Maximum atomic spin moment and maximum gap near the Fermi level of point defects in crystals that contain caesium: calculated values

For 13 point defects in crystals that contain caesium, the maximum atomic spin moment and maximum gap near the Fermi level were computed at the PBE level with CP2K 2026.2. The values are given in the table. The calculations were carried out on structures relaxed with PBEsol.

| crystal | crystal structure | defect | max. spin moment of an atom (μB) | max. gap near the Fermi level (eV) |
|---|---|---|---|---|
| CsMnCl3 | R3m | Cs vacancy (site 3 of 3), cell of 29 atoms | 4.652 | 1.67 |
| CsYO2 | P6_3/mmc | O vacancy, cell of 31 atoms | 0.000 | 2.51 |
| Cs2PdCl4 | P4/mmm | Cl vacancy, cell of 27 atoms | 0.670 | 1.60 |
| Cs2Se | Pnma | H interstitial, cell of 25 atoms | 0.388 | 1.11 |
| Cs2Ni3P2I2 | Fmm2 | 16.7% Cu | 0.249 | 0.64 |
| Cs2IBr | P4/mmm | Te-doped, cell of 32 atoms | 0.978 | 2.76 |
| Cs6ZnSnS6 | Cm | Cl-doped, cell of 28 atoms | 0.447 | 0.81 |
| CsRbSiAs2 | Ima2 | Sn-doped, cell of 30 atoms | 0.701 | 0.55 |
| CsI | rock salt | I vacancy, cell of 31 atoms | 0.156 | 3.37 |
| Cs2HfCl6 | Fm-3m | Hf vacancy, cell of 35 atoms | 0.796 | 2.39 |
| CsI3 | Pnma | Se-doped, cell of 32 atoms | 0.336 | 1.21 |
| Cs2BrCl | P4/mmm | Cl interstitial, +1.2% biaxial strain in the (001) plane, cell of 33 atoms | 0.375 | 3.07 |
| CsMnSb | P4/nmm | Bi-doped, cell of 24 atoms | 4.484 | 0.65 |

The values gave no indication of a clear link between the maximum atomic spin moment and the maximum gap near the Fermi level. The extremes of the maximum gap near the Fermi level were 3.37 eV for the I vacancy in CsI and 0.55 eV for Sn-doped CsRbSiAs2.